# Calculated density, c-axis product of resistivity and mean free path and c-axis Drude plasma energy of crystals of two elements

For 10 crystals of two elements, the density, c-axis product of resistivity and mean free path and c-axis Drude plasma energy were obtained from PBEsol calculations carried out with the unnamed code, and the results are collected in the following table. The mean atomic mass is not a result of the calculations but follows directly from the chemical formula.

| crystal | mean atomic mass (u) | density (g/cm³) | c-axis product of resistivity and mean free path (×10⁻¹⁶ Ω m²) | c-axis Drude plasma energy (eV) |
|---|---|---|---|---|
| ReC2 (P6_3/mmc) | 70 | 12.331 | 6.56 | 7.37 |
| InCu5 (R32) | 72 | 9.315 | 7.45 | 8.53 |
| AlCu3 (P-6m2) | 54 | 7.387 | 9.65 | 7.42 |
| PtRu3 (P-6m2) | 125 | 15.018 | 11.91 | 5.04 |
| ReB2 (R-3m) | 69 | 13.066 | 12.67 | 5.44 |
| ZrTi (WC type) | 70 | 5.868 | 14.09 | 3.40 |
| LaH (NiAs type) | 70 | 6.748 | 14.26 | 3.64 |
| TaNi3 (I4/mmm) | 89 | 12.452 | 15.91 | 3.83 |
| ScCu3 (I4/mmm) | 59 | 7.183 | 17.83 | 3.77 |
| W3N2 (R-3m) | 116 | 17.196 | 35.28 | 2.39 |

Of all the entries, InCu5 shows the highest c-axis Drude plasma energy (8.53 eV) and W3N2 the lowest (2.39 eV). A higher c-axis Drude plasma energy is usually accompanied by a smaller c-axis product of resistivity and mean free path in this table. Not every crystal fits. TaNi3 has a higher c-axis Drude plasma energy than ZrTi (3.83 eV against 3.40 eV), but a larger c-axis product of resistivity and mean free path (15.91 ×10⁻¹⁶ Ω m² against 14.09 ×10⁻¹⁶ Ω m²). Averaged over the 3 crystals that contain copper, the c-axis Drude plasma energy is 6.57 eV. For the remaining crystals the average is 4.44 eV.